## Crystals of the Cu3Au type compared by maximum zone-centre phonon frequency without LO shift and minimum optical phonon frequency

Here are 16 crystals of the Cu3Au type with their maximum zone-centre phonon frequency without LO shift and minimum optical phonon frequency. The values come from PBEsol calculations run in GPAW 26.7.0.

| crystal | max. phonon at Γ, no LO shift (cm⁻¹) | min. optical phonon at Γ (cm⁻¹) |
|---|---|---|
| AuRh3 | 222.4 | 142 |
| AgMo3 | 238.2 | 159 |
| ZnGa3 | 170.6 | 77 |
| Mg3Cd | 255.1 | 119 |
| HfRh3 | 209.5 | 136 |
| CaIn3 | 187.4 | 77 |
| CuAu3 | 167.7 | 87 |
| Cu3Pt | 238.8 | 142 |
| AgAu3 | 160.0 | 90 |
| NbCo3 | 268.4 | 193 |
| LaHg3 | 102.4 | 43 |
| CaSn3 | 184.9 | 41 |
| LaIn3 | 147.4 | 75 |
| Al3Cu | 339.3 | 114 |
| YPb3 | 124.5 | 68 |
| Zn3Au | 181.7 | 82 |

At the top end for maximum zone-centre phonon frequency without LO shift is Al3Cu with 339.3 cm⁻¹. At the bottom is LaHg3 with 102.4 cm⁻¹. As a rule, a higher maximum zone-centre phonon frequency without LO shift goes along with a higher minimum optical phonon frequency in this table, though it doesn't hold for every pair. One exception is CaSn3 compared with AgAu3: the maximum zone-centre phonon frequency without LO shift of CaSn3 is higher (184.9 cm⁻¹ against 160.0 cm⁻¹), but its minimum optical phonon frequency is lower, at 41 cm⁻¹ against 90 cm⁻¹. Al3Cu and AgMo3 are another exception: Al3Cu has the higher maximum zone-centre phonon frequency without LO shift (339.3 cm⁻¹ against 238.2 cm⁻¹), but its minimum optical phonon frequency is lower (114 cm⁻¹ against 159 cm⁻¹). Averaged over the 3 crystals that contain copper, the maximum zone-centre phonon frequency without LO shift is 248.6 cm⁻¹, compared with 188.7 cm⁻¹ for the others.